Here we look at 18 films that contain tellurium. For each one, the electron affinity, ionisation energy and minimum direct gap were computed with PBEsol, using GPAW 26.7.0, and the results are collected in the table. The structures used here were relaxed beforehand with PBE, another method.

| crystal | crystal structure | film | electron affinity (eV) | ionisation energy (eV) | minimum direct gap (eV) |
|---|---|---|---|---|---|
| GeSnTeSe(11-20) | R3m | 19.1 Å | 4.223 | 4.7 | 0.48 |
| SrPbTe2(11-20) | R-3m | 7.1 Å | 3.511 | 4.0 | 0.52 |
| InCuTe2(110) | I-42d | 8.9 Å | 4.099 | 4.8 | 0.68 |
| GeTe(11-20) | R3m | 12.7 Å | 4.016 | 4.7 | 0.74 |
| SnPbTeSe(11-20) | R3m | 6.7 Å | 3.886 | 4.4 | 0.82 |
| Ge2BiSbTe5(010) | Cm | 6.2 Å | 3.704 | 4.5 | 0.84 |
| BaTe(110) | rock salt | 7.5 Å | 2.768 | 3.6 | 0.87 |
| HgCdTe2(11-20) | – | 7 Å, Te at the surface | 4.153 | 5.2 | 1.00 |
| Sc2GeTe4(100) | I-4m2 | 5.9 Å | 4.172 | 5.1 | 1.27 |
| Cd4Te3Se(010) | Cm | 11.5 Å | 4.170 | 5.5 | 1.30 |
| CdTe(11-20) | wurtzite | 11.7 Å | 4.063 | 5.4 | 1.35 |
| ZnTe(110) | zinc blende | 13.1 Å | 3.751 | 5.2 | 1.48 |
| ZnCdTe2(11-20) | R3m | 6.8 Å | 3.720 | 5.3 | 1.60 |
| MgCd3Te2Se2(11-20) | P3m1 | 6.8 Å | 3.838 | 5.6 | 1.81 |
| Mg3TeSeS(11-20) | P3m1 | 8.6 Å | 3.593 | 5.8 | 2.23 |
| Zn2CdTe3(11-20) | P3m1 | 4.5 Å | 3.095 | 5.4 | 2.35 |
| Zn3TeSeS(11-20) | P3m1 | 4.1 Å | 3.058 | 5.8 | 2.74 |
| TeO2(010) | P2_12_12_1 | 10.2 Å | 2.577 | 5.3 | 2.81 |

For minimum direct gap, the table runs from 0.48 eV for GeSnTeSe(11-20) up to 2.81 eV for TeO2(010). As a rough rule, crystals with a larger minimum direct gap also tend to have a higher ionisation energy. The trend breaks for BaTe(110) and GeSnTeSe(11-20): BaTe(110) has a larger minimum direct gap (0.87 eV, against 0.48 eV for GeSnTeSe(11-20)), but the ionisation energy of BaTe(110) is lower, at 3.6 eV against 4.7 eV. Group the crystals by whether they contain zinc. The 4 that do have a mean minimum direct gap of 2.04 eV, the others one of 1.19 eV.